**Crystals that contain manganese: elastic constant C12, density, transverse speed of sound and elastic constant C11**

We calculated the elastic constant C12, density, transverse speed of sound and elastic constant C11 for 13 crystals that contain manganese, using PET-OMat-S in UPET, and collected the results in the table that follows.

| crystal | C12 (GPa) | density (g/cm³) | transverse speed of sound (km/s) | C11 (GPa) |
|---|---|---|---|---|
| NbMnP2 (P-3m1) | 67.3 | 5.91 | 3.91 | 181.9 |
| MnFeP (P-62m) | 91.5 | 6.94 | 3.80 | 298.9 |
| TaMnSi (P-62m) | 87.7 | 10.61 | 3.34 | 341.3 |
| MnCo2Ni (P4mm) | -20.9 | 8.87 | 3.20 | 247.9 |
| MnFe (CsCl type) | 193.4 | 8.30 | 3.12 | 275.4 |
| Ti2MnIr (P4/mmm) | 116.8 | 10.13 | 3.11 | 358.1 |
| Ba2MnTeO6 (Fm-3m) | 84.2 | 6.34 | 3.07 | 171.2 |
| Mn3Fe2 (I4/mmm) | 159.8 | 8.27 | 2.93 | 231.2 |
| V2MnCoSb2 (R3m) | 76.7 | 7.71 | 2.80 | 195.8 |
| LaMnBiAs (I4/mmm) | 49.2 | 7.91 | 2.22 | 113.1 |
| LiMn2NiSb2 (R3m) | 52.4 | 6.39 | 2.17 | 114.5 |
| MnZnSeS (R3m) | 47.1 | 5.22 | 2.13 | 103.3 |
| Ba2MnHgO4 (P4/mmm) | 19.9 | 6.29 | 1.81 | 131.4 |

Of all the crystals here, the density is highest for TaMnSi (10.61 g/cm³) and lowest for MnZnSeS (5.22 g/cm³). The density and the elastic constant C11 go the same way on the whole, in that the higher the one, the higher the other, as a rule rather than without fail. Compare LaMnBiAs with NbMnP2. The density is higher for LaMnBiAs (7.91 g/cm³ against 5.91 g/cm³), but the elastic constant C11 of LaMnBiAs is lower (113.1 GPa against 181.9 GPa).